The table below lists the work function and density of states near the Fermi level of 6 films that contain niobium, all calculated with optB88-vdW in CP2K 2026.2. Before the calculations reported here, each structure was relaxed with PBE.

| crystal | crystal structure | film | work function (eV) | DOS within 0.2 eV of the Fermi level (states/eV per atom) |
|---|---|---|---|---|
| Ti5Nb(010) | Cm | 8.5 Å | 3.600 | 1.47 |
| Ti3NbN4(100) | I4/mmm | 6.4 Å | 3.199 | 0.45 |
| Nb3CN2(010) | Immm | 4.4 Å | 3.537 | 0.59 |
| Ti2NbCN2(10-10) | P-3m1 | 7.9 Å | 4.154 | 0.40 |
| NbN(10-10) | NiAs type | 7.7 Å | 3.749 | 0.45 |
| NbSiC2(11-20) | R3m | 4.8 Å | 4.582 | 0.27 |

Broadly, where the work function is larger, the density of states near the Fermi level is lower. Ti5Nb(010) and Ti3NbN4(100) run against this pattern. Ti5Nb(010) has the larger work function (3.600 eV vs. 3.199 eV), and still its density of states near the Fermi level, 1.47 states/eV per atom, is higher than the 0.45 states/eV per atom found for Ti3NbN4(100). Of the crystals listed, 3 contain carbon. Their work function averages 4.091 eV, against 3.516 eV for the remaining ones. The work function is largest for NbSiC2(11-20) (4.582 eV) and smallest for Ti3NbN4(100) (3.199 eV).